Calculated band gaps of crystals that contain oxygen

This table gives calculated values, not measured ones: the band gaps of 13 crystals that contain oxygen, obtained with LDA in FLEUR MaX-R8.1. Before these calculations, we relax all crystal structures with PBE+D3(BJ). The mean atomic mass column derives from the formula of each crystal, not from the calculations.

```
crystal,structure,mean atomic mass (u),band gap (eV)
NbO2,CdI2 type,41.63,0.00
CdO,P4_2/mnm,64.20,0.00
SnO,P4/nmm,67.35,0.00
AuO2,Cmcm,76.32,0.00
CdAg2GeO4,P-3m1,58.10,0.00
NbO2,R-3m,41.63,0.00
HgO,Imm2,108.29,0.27
NiO2,I4/m,30.23,0.33
LaBiS2O,P4/nmm,85.60,0.77
NiO2,P6_3/mmc,30.23,0.80
HgO,P3_121,108.29,1.14
SnO,Pmn2_1,67.35,1.25
AlBiO3,R3c,56.79,2.74
```

We find no clear link between the band gap and the mean atomic mass in this set.